# Calculated distance to the site's neighbours and change in volume per atom of aluminium-doped crystals that contain oxygen

The table below lists the calculated distance to the site's neighbours and change in volume per atom of 7 aluminium-doped crystals that contain oxygen. All values were obtained with SevenNet-l3i5+D3(BJ) in SevenNet.

| crystal | crystal structure | defect | mean distance to neighbours (Å) | change in volume (%) |
|---|---|---|---|---|
| La2MgGeO6 | R-3 | Al-doped, cell of 40 atoms | 1.92 | -0.015 |
| ZnCdSiGeO6 | R3 | Al-doped, cell of 40 atoms | 1.92 | 1.175 |
| ZnBeO2 | I-42d | Al-doped, cell of 32 atoms | 1.83 | -1.255 |
| ZrTiPb2O6 | I4mm | Al-doped, cell of 40 atoms | 1.82 | -0.341 |
| CdO | P4_2/mnm | Al-doped, cell of 32 atoms | 1.81 | -3.176 |
| MgZnO2 | P3m1 | Al-doped, cell of 48 atoms | 1.80 | -0.533 |
| Zn3CdO4 | Pm | Al-doped, cell of 32 atoms | 1.80 | -2.865 |

As a rule, though not without exceptions, a larger distance to the site's neighbours goes along with a larger change in volume per atom in this set. Compare Al-doped CdO with Al-doped MgZnO2. The distance to the site's neighbours is larger for Al-doped CdO (1.81 Å against 1.80 Å), but the change in volume per atom of Al-doped CdO is smaller (-3.176 % against -0.533 %).